### Log entry, crystals of space group R3m that contain oxygen: band gap and effective hole mass

Below are calculated band gap and effective hole mass for 11 crystals of space group R3m that contain oxygen. The method throughout is PBEsol, and the code is SIESTA. The mean atomic mass is not a calculated result. It follows directly from the formula.

```
crystal	band gap (eV)	hole mass (mₑ)	mean atomic mass (u)
Si3SnO8	2.99	1.98	27.6
Sc2O3	2.90	0.95	27.6
ZnAl3GaCdO8	2.89	0.97	32.6
MgAlInO4	2.54	2.54	32.9
ScZnAlO4	2.53	1.00	28.8
LaN3O6	2.12	2.69	27.7
Tl3AsO3	1.24	1.16	105.2
MgZn3O4	1.19	0.60	35.6
Mg2Zn2CdO5	0.65	0.74	37.2
GaInCdO4	0.60	0.82	51.6
GaInGeO4	0.57	3.31	45.9
```

No crystal in the table has a band gap above that of Si3SnO8 (2.99 eV) or below that of GaInGeO4 (0.57 eV). There is a rough trend in the table: a larger band gap mostly comes with a lower mean atomic mass. An exception to watch for is ZnAl3GaCdO8. Its band gap of 2.89 eV is above the 2.12 eV of LaN3O6, and still its mean atomic mass (32.6 u) is higher than that of LaN3O6 (27.7 u). The mean band gap is 2.65 eV among the 3 crystals that contain aluminium and 1.53 eV among the rest.

With PBEsol, calculated band gaps usually come out smaller than measured ones. A calculation like this cannot show whether each crystal can be made, and a few of them are known only on paper.